# Change in volume per atom and distance to the site's neighbours for a set of point defects in crystals that contain germanium

Each row is one of 10 point defects in crystals that contain germanium. The columns give the change in volume per atom and distance to the site's neighbours. These were calculated in GPAW 26.7.0 with PBE.

| crystal | crystal structure | defect | change in volume (%) | mean distance to neighbours (Å) |
|---|---|---|---|---|
| Si11Ge | P3m1 | B-doped, cell of 48 atoms | -1.9 | 2.1086 |
| Ge | P6_3/mmc | 25% N, −2% biaxial strain in the (0001) plane | -15.6 | 2.2273 |
| Si3Ge | P3m1 | As-doped, cell of 48 atoms | 0.2 | 2.4684 |
| Si2GeC | P-4m2 | Sb-doped, cell of 32 atoms | 1.8 | 2.4936 |
| Si7Ge9 | P3m1 | As-doped, cell of 48 atoms | 0.6 | 2.5057 |
| SiGe2 | P3m1 | 3.12% In | 1.0 | 2.5610 |
| Co4Si3Ge | R3 | Mn-doped, cell of 32 atoms | 0.5 | 2.5779 |
| SiGe3 | Cm | Sb-doped, cell of 32 atoms | 2.1 | 2.6415 |
| Si2Ge | Cm | 12.5% Mg | 4.7 | 2.6536 |
| Si3GeSn4 | Pm | 25% Sb | 1.7 | 2.7624 |

The change in volume per atom and the distance to the site's neighbours tend to rise together. A larger change in volume per atom mostly goes with a larger distance to the site's neighbours. Sb-doped Si2GeC is an exception. Its change in volume per atom is larger than that of Mn-doped Co4Si3Ge (1.8 % against 0.5 %). But its distance to the site's neighbours is smaller: 2.4936 Å against 2.5779 Å. The distance to the site's neighbours ranges from 2.1086 Å for B-doped Si11Ge to 2.7624 Å for Si3GeSn4 with 25% Sb.